## Computed lattice parameter b and lattice parameter c of selected crystals of space group Cmme that contain germanium

The table below gives the lattice parameter b and lattice parameter c of 6 crystals of space group Cmme that contain germanium. All values were calculated with PET-OMat-S in UPET.

```
crystal     b (Å)   c (Å)
ScGeBiTe4  12.175  8.5832
ScGeSbS4   10.648  7.7348
ScGeSbSe4  11.073  8.0793
ScGeSbTe4  11.820  8.6043
Sc2GeTe4   11.747  8.4394
VMoGe4      8.306  9.3527
```

- The lattice parameter b ranges from 8.306 Å for VMoGe4 to 12.175 Å for ScGeBiTe4.
- Knowing the lattice parameter c of a crystal in this table tells little about its lattice parameter b.
- Averaged over the 3 crystals that contain tellurium, the lattice parameter b is 11.914 Å. The remaining crystals give a mean of 10.009 Å.
- The lattice parameter b rises throughout the series ScGeSbS4 10.648 Å, ScGeSbSe4 11.073 Å, ScGeSbTe4 11.820 Å, in which one element is taken from one row further down the same group each time.